Shear modulus, Debye temperature, Poisson's ratio and volume per atom of crystals of space group C2/m that contain oxygen

We calculated the shear modulus, Debye temperature, Poisson's ratio and volume per atom of 7 crystals of space group C2/m that contain oxygen with SevenNet-l3i5, using SevenNet. The results are collected in the table.

\begin{tabular}{lrrrr}
\hline
crystal & shear modulus (GPa) & elastic Debye temperature (K) & Poisson's ratio & volume per atom (Å³) \\
\hline
Zn2Si2GeO8 & 42 & 457.62 & 0.269 & 11.46 \\
Mg4ZrGeO8 & 64 & 588.33 & 0.293 & 11.51 \\
La2TeSO2 & 30 & 266.32 & 0.318 & 21.60 \\
Ca2BiSbO6 & 49 & 396.48 & 0.330 & 14.39 \\
Li2Al3AuO6 & 48 & 467.84 & 0.348 & 10.54 \\
Na8NbGaO8 & 14 & 296.92 & 0.350 & 15.57 \\
HfSnO4 & 45 & 349.52 & 0.375 & 14.20 \\
\hline
\end{tabular}

There was a general trend in the table for the volume per atom to be smaller when the Debye temperature was higher. Comparing Mg4ZrGeO8 with Zn2Si2GeO8 gave an exception. Mg4ZrGeO8 had a higher Debye temperature, 588.33 K against 457.62 K, and still a volume per atom that was larger, 11.51 Å³ against 11.46 Å³. The volume per atom ranged from 10.54 Å³ for Li2Al3AuO6 to 21.60 Å³ for La2TeSO2.